Below are 8 crystals that contain oxygen. Their band gaps come from calculations with AM05+U, run in VASP. Before these calculations, each structure had been relaxed with PBEsol. The mean atomic mass follows from the formula alone. No calculation of the crystal is needed for it.

\begin{tabular}{lrr}
\hline
crystal & mean atomic mass (u) & band gap (eV) \\
\hline
TiSi3O8 (P-6m2) & 21.68 & 4.32 \\
ScCrO3 (R3c) & 28.99 & 2.95 \\
TiCrO3 (R3c) & 29.57 & 0.00 \\
VFeO3 (R3c) & 30.96 & 0.42 \\
ScTi3O4 (Cmmm) & 31.57 & 0.00 \\
MgZn2O3 (P3m1) & 33.84 & 2.09 \\
Ba2VFeO6 (Pmm2) & 47.74 & 0.00 \\
Ba2VCoO6 (Pmm2) & 48.05 & 0.00 \\
\hline
\end{tabular}

For most crystals here, the band gap and the mean atomic mass change in opposite directions. A larger band gap usually comes with a lower mean atomic mass. Not every pair fits. Compare MgZn2O3 (band gap 2.09 eV, mean atomic mass 33.84 u) with TiCrO3 (band gap 0.00 eV, mean atomic mass 29.57 u). The band gap is larger for MgZn2O3, and yet the mean atomic mass is higher. The 3 crystals that contain vanadium have a mean band gap of 0.14 eV. For the rest, the mean is 1.87 eV.